Mean nearest-neighbour distance and density of crystals of space group C2

For 17 crystals of space group C2, mean nearest-neighbour distance and density were calculated with PBE+D3(BJ) using GPAW. The results are tabulated below. The mean atomic mass column follows directly from each formula and was not calculated.

```
crystal      mean nearest-neighbour distance (Å)  density (g/cm³)  mean atomic mass (u)
SeS11                                     2.0986            2.554                    36
SiSnPb2Cl12                               2.4207            3.381                    62
TiRhCl6                                   2.3380            3.426                    45
TeS2                                      2.2492            4.368                    64
Se2S                                      2.2742            4.468                    63
AsP                                       2.3127            4.495                    53
SiGe3C2O4                                 1.7925            4.659                    33
ZrHf2Ti2S10                               2.4581            4.730                    58
Se5O                                      2.1541            4.927                    68
AuAsP2Se7                                 2.2555            5.089                    81
TiNbI8                                    2.6913            5.311                   116
HfTiI8                                    2.7129            5.474                   124
TeSe5                                     2.4899            5.690                    87
Te2S                                      2.5603            5.828                    96
TeSe2                                     2.5657            6.039                    95
Te5Se                                     2.8023            6.525                   119
Te11Se                                    2.8435            6.596                   124
```

A higher mean atomic mass generally goes with a larger mean nearest-neighbour distance in this set. Se5O departs from this. Its mean atomic mass is higher than that of TiRhCl6 (68 u against 45 u), yet its mean nearest-neighbour distance is smaller (2.1541 Å against 2.3380 Å). The tendency also fails for AuAsP2Se7 and ZrHf2Ti2S10. With mean atomic mass values of 81 u and 58 u, AuAsP2Se7 has the higher mean atomic mass, yet its mean nearest-neighbour distance, 2.2555 Å, is smaller than that of ZrHf2Ti2S10, 2.4581 Å. Of the crystals listed, Te11Se has the largest mean nearest-neighbour distance (2.8435 Å) and SiGe3C2O4 the smallest mean nearest-neighbour distance (1.7925 Å).